## Point defects in crystals that contain boron, calculated defect formation energy and maximum shift of a host atom

The following table contains calculated values of the defect formation energy and maximum shift of a host atom for 10 point defects in crystals that contain boron. The calculations were carried out in SevenNet with SevenNet-l3i5+D3(BJ).

| crystal | crystal structure | defect | defect formation energy (eV) | max. shift of a host atom (Å) |
|---|---|---|---|---|
| NbBO4 | I4_1/amd | Nb vacancy, cell of 35 atoms | 15.871 | 0.11 |
| B | R-3m | B vacancy (6-fold site), cell of 47 atoms | 2.707 | 0.12 |
| B5SbAs4 | R3m | B vacancy (site 3 of 5), cell of 29 atoms | 1.292 | 0.12 |
| B6P | R-3m | B vacancy (next to 6 B), cell of 27 atoms | 2.729 | 0.14 |
| AlGaB4N6 | Pm | F interstitial, cell of 25 atoms | 1.095 | 0.15 |
| BN | wurtzite | H interstitial, +2.4% biaxial strain in the (0001) plane, cell of 49 atoms | 1.472 | 0.43 |
| GaBP2 | R3m | Ga vacancy, cell of 27 atoms | 0.057 | 0.46 |
| K3Nb3B2O12 | P-62m | B vacancy, cell of 39 atoms | 10.611 | 0.48 |
| RbBF4 | Cmcm | Rb vacancy, cell of 35 atoms | 5.193 | 0.62 |
| BaCuB2O5 | C2 | O vacancy (site 1 of 3), cell of 26 atoms | 5.067 | 0.78 |

In this set, the defect formation energy is highest for the Nb vacancy in NbBO4 and lowest for the Ga vacancy in GaBP2, with values of 15.871 eV and 0.057 eV. In this set of crystals, the maximum shift of a host atom shows no clear dependence on the defect formation energy. Taken together, the 3 crystals that contain oxygen give a mean defect formation energy of 10.516 eV, the remaining ones a mean of 2.078 eV.